Mean nearest-neighbour distance, net spin moment per atom and formation energy of crystals that contain phosphorus

For 16 crystals that contain phosphorus, the mean nearest-neighbour distance, net spin moment per atom and formation energy were calculated with PBE in VASP 6.6.1 and are given in the table. The mean atomic mass follows from the chemical formula alone.

```
crystal	mean nearest-neighbour distance (Å)	net moment per atom (μB)	formation energy (eV/atom)	mean atomic mass (u)
CdCo2Sb2P6O24 (R-3)	1.616	0.23	-1.773	30
FeNi2PO6 (R3)	1.808	0.50	-1.215	30
CaEuMn4P4 (P2/m)	2.398	1.48	-0.749	54
CeZnCuP2 (P3m1)	2.508	0.19	-0.747	66
HfCo3P2 (P6/mmm)	2.348	0.15	-0.693	70
LiCo6P4 (P-6m2)	2.259	0.00	-0.662	44
Mn3Co4WP4 (Pm)	2.276	0.84	-0.597	59
MgVP2 (P6_3/mmc)	2.484	0.18	-0.519	34
Mn3Co3AsP2 (P-62m)	2.307	1.02	-0.487	53
TiAlGa2P4 (Pm)	2.394	0.07	-0.424	42
Cr2W2P3N (P3m1)	2.306	0.26	-0.271	72
SmB5P (P4mm)	1.864	0.84	-0.131	34
CoNiPBr (P3m1)	2.244	0.49	0.008	57
CrP (zinc blende)	2.294	1.17	0.050	41
Fe2BiP (P-6m2)	2.415	0.53	0.067	88
MoP (zinc blende)	2.346	0.46	0.224	63
```

The net spin moment per atom ranges from 0.00 μB for LiCo6P4 to 1.48 μB for CaEuMn4P4. Sorting by the net spin moment per atom gives no clear order in the formation energy.